Computed minimum direct gaps in crystals that contain niobium

For this exercise I calculated the minimum direct gaps of 10 crystals that contain niobium with LDA, running VASP, and collected the results in the table below. I took crystal structures that had already been relaxed with PBE+D3(BJ). Only the mean atomic mass is not a calculated result here. The formula determines it.

```
crystal    structure  mean atomic mass (u)  minimum direct gap (eV)
NbBiI8          C2/m                131.71                     0.36
NbBiBr8         C2/m                 94.11                     0.41
NbReSe2S2         Cm                 83.53                     1.23
NbSe2Br2         P-1                 82.13                     0.83
NbReWS6           Cm                 72.81                     1.00
NbS2Cl2         C2/m                 45.59                     1.26
NbCl5         P2_1/c                 45.03                     2.05
NaNbCl6       P2_1/c                 41.07                     2.13
Nb2Mo2O11       R-3m                 36.91                     2.14
Li2NbPS6          R3                 33.01                     0.88
```

The largest minimum direct gap in the table belongs to Nb2Mo2O11 (2.14 eV), the smallest to NbBiI8 (0.36 eV). A larger minimum direct gap tends to come with a lower mean atomic mass here, although the pattern is not strict. Among the exceptions I count NbS2Cl2 and Li2NbPS6. Here the crystal with the larger minimum direct gap, NbS2Cl2 (1.26 eV against 0.88 eV), has the higher mean atomic mass (45.59 u against 33.01 u). Averaged over the 3 crystals that contain chlorine, the minimum direct gap is 1.81 eV, against 0.98 eV for the rest.